The following table collects the minimum direct gap and mean nearest-neighbour distance for 6 films with (010) faces. Every entry comes from a calculation with PW91 in SIESTA 5.4.2.

| crystal | crystal structure | film | minimum direct gap (eV) | mean nearest-neighbour distance (Å) |
|---|---|---|---|---|
| Au2O3(010) | Fdd2 | 9.7 Å | 0.20 | 2.0115 |
| BaSbBr(010) | Fdd2 | 10.2 Å | 0.26 | 3.0561 |
| TaInO4(010) | P2/c | 17.4 Å | 2.94 | 1.9717 |
| CuSbS2(010) | Pnma | 9.6 Å | 0.92 | 2.3351 |
| GaIn2Sb3(010) | Imm2 | 13.8 Å | 0.27 | 2.7752 |
| YTaO4(010) | P2/c | 5.4 Å | 4.64 | 1.9525 |

Comparing the columns, crystals with a larger mean nearest-neighbour distance mostly have a smaller minimum direct gap. An exception appears with GaIn2Sb3(010) and Au2O3(010). Although GaIn2Sb3(010) has the larger mean nearest-neighbour distance (2.7752 Å against 2.0115 Å), its minimum direct gap of 0.27 eV is larger than the 0.20 eV of Au2O3(010).